## Table of Young's modulus, Poisson's ratio and elastic constant C13: crystals that contain sulfur

The following table holds 9 crystals that contain sulfur together with their Young's modulus, Poisson's ratio and elastic constant C13, all calculated by me with PET-OMat-S in UPET.

```json
[
  {"crystal": "Sr3SeS2 (P-3m1)", "Young's modulus (GPa)": 74, "Poisson's ratio": 0.23, "C13 (GPa)": 29},
  {"crystal": "Ba3SeS2 (P-3m1)", "Young's modulus (GPa)": 58, "Poisson's ratio": 0.26, "C13 (GPa)": 28},
  {"crystal": "Pb5Te4S (I4/mmm)", "Young's modulus (GPa)": 50, "Poisson's ratio": 0.29, "C13 (GPa)": 12},
  {"crystal": "MgCdSnS3 (P3m1)", "Young's modulus (GPa)": 76, "Poisson's ratio": 0.30, "C13 (GPa)": 45},
  {"crystal": "Zn2Cd3SeS4 (R3m)", "Young's modulus (GPa)": 56, "Poisson's ratio": 0.33, "C13 (GPa)": 37},
  {"crystal": "AuIrS2 (R-3m)", "Young's modulus (GPa)": 96, "Poisson's ratio": 0.36, "C13 (GPa)": 88},
  {"crystal": "TaSbS2 (P-6m2)", "Young's modulus (GPa)": 72, "Poisson's ratio": 0.36, "C13 (GPa)": 30},
  {"crystal": "Ga2S3 (R-3c)", "Young's modulus (GPa)": 63, "Poisson's ratio": 0.37, "C13 (GPa)": 47},
  {"crystal": "CdCuS2 (P-4m2)", "Young's modulus (GPa)": 39, "Poisson's ratio": 0.40, "C13 (GPa)": 60}
]
```

Crystals with a higher Poisson's ratio mostly have a higher elastic constant C13 as well. The tendency does not hold for Pb5Te4S and Sr3SeS2: although the Poisson's ratio of Pb5Te4S (0.29) is higher than that of Sr3SeS2 (0.23), the elastic constant C13 of Pb5Te4S (12 GPa) is lower than that of Sr3SeS2 (29 GPa).

The same happens for TaSbS2 and MgCdSnS3. Of the two, TaSbS2 has the higher Poisson's ratio (0.36, compared with 0.30 for MgCdSnS3), and still its elastic constant C13, 30 GPa, is lower than the 45 GPa I get for MgCdSnS3. The Poisson's ratio ranges from 0.23 for Sr3SeS2 up to 0.40 for CdCuS2. The mean Poisson's ratio is 0.27 among the 3 crystals that contain selenium and 0.35 among the others.